**Calculated effective hole mass, electron affinity and mean nearest-neighbour distance for sheets that contain selenium**

For 6 sheets that contain selenium, MS2 calculations in GPAW 26.7.0 yield the effective hole mass, electron affinity and mean nearest-neighbour distance shown in the table.

```
crystal   hole mass (mₑ)  electron affinity (eV)  mean nearest-neighbour distance (Å)
GaSe               3.211                     3.5                                2.456
HfSeS              0.220                     5.0                                2.582
ZrSeS              0.237                     5.2                                2.606
Sc2Te2Se           0.221                     4.7                                2.787
Sb2Te2Se           0.304                     4.3                                2.962
Bi2Te2Se           0.562                     4.5                                3.034
```

Crystals with a larger electron affinity mostly have a smaller effective hole mass. One exception is ZrSeS compared with HfSeS. Its electron affinity is larger (5.2 eV against 5.0 eV), while its effective hole mass is larger (0.237 mₑ against 0.220 mₑ). The electron affinity ranges from 3.5 eV for GaSe up to 5.2 eV for ZrSeS.